# Calculated work function and density of states near the Fermi level for films with (111) faces

The table below gives the work function and density of states near the Fermi level of 11 films with (111) faces, calculated with PBE in GPAW. The structures used here come from an earlier relaxation with PBEsol.

```
crystal           crystal structure                     film  work function (eV)  DOS within 0.2 eV of the Fermi level (states/eV per atom)
Pt(111)                         fcc                    6.8 Å                5.73                                                        2.1
Ni(111)                         fcc                    8.0 Å                5.11                                                        1.7
CoRu(111)                         –   8 Å, Ru at the surface                5.18                                                        1.5
La2MnGa3Cd3(111)                  –  10 Å, Cd at the surface                3.85                                                        1.0
W(111)                          bcc                    5.5 Å                4.19                                                        0.8
TiZn3(111)               Cu3Au type                   11.1 Å                3.88                                                        0.8
CoSi2(111)                 fluorite                    9.2 Å                5.14                                                        0.7
Rh2P(111)              antifluorite                    9.5 Å                4.55                                                        0.4
HfAl3(111)               Cu3Au type                   16.4 Å                4.35                                                        0.4
NiSi2(111)                 fluorite                    9.3 Å                4.50                                                        0.3
Au(111)                         fcc                   21.2 Å                5.15                                                        0.3
```

In this table, the density of states near the Fermi level and the work function show no clear relation to each other.